This table presents the transverse speed of sound, Poisson's ratio and longitudinal speed of sound of 13 crystals that contain niobium. The values were computed with MACE-MPA-0 using MACE.

```
crystal              transverse speed of sound (km/s)  Poisson's ratio  longitudinal speed of sound (km/s)
YNbO4 (P2_1/c)                                    3.9             0.30                                 7.4
Ta3Nb3C2S4 (P-3m1)                                2.1             0.39                                 5.0
TaNbVC3 (I4mm)                                    4.5             0.25                                 7.8
TaNbAs4 (P2/c)                                    3.0             0.27                                 5.4
NbSi2GeO8 (Pm)                                    5.2             0.25                                 9.1
HfNbC2 (P4/mmm)                                   4.4             0.23                                 7.4
HfTaNbSi6 (P2)                                    4.0             0.26                                 7.0
NbZn2 (cubic Laves)                               3.0             0.29                                 5.5
NbMo (CsCl type)                                  2.8             0.37                                 6.1
NbCo2Cu (P3m1)                                    2.2             0.36                                 4.8
Sr2TiNbO6 (P4/mmm)                                4.1             0.28                                 7.5
YNbO4 (P2/c)                                      3.3             0.32                                 6.4
LuNbO4 (Cmmm)                                     3.3             0.30                                 6.3
```

A higher transverse speed of sound is usually accompanied by a higher longitudinal speed of sound in this table. An exception is TaNbAs4 compared with NbMo. Its transverse speed of sound is higher: 3.0 km/s versus 2.8 km/s. Its longitudinal speed of sound is lower: 5.4 km/s versus 6.1 km/s. At the upper end of the range of transverse speeds of sound stands NbSi2GeO8 with 5.2 km/s, and at the lower end Ta3Nb3C2S4 with 2.1 km/s. Whether each of these crystals can actually be made is not settled by such calculations, and some are known only on paper.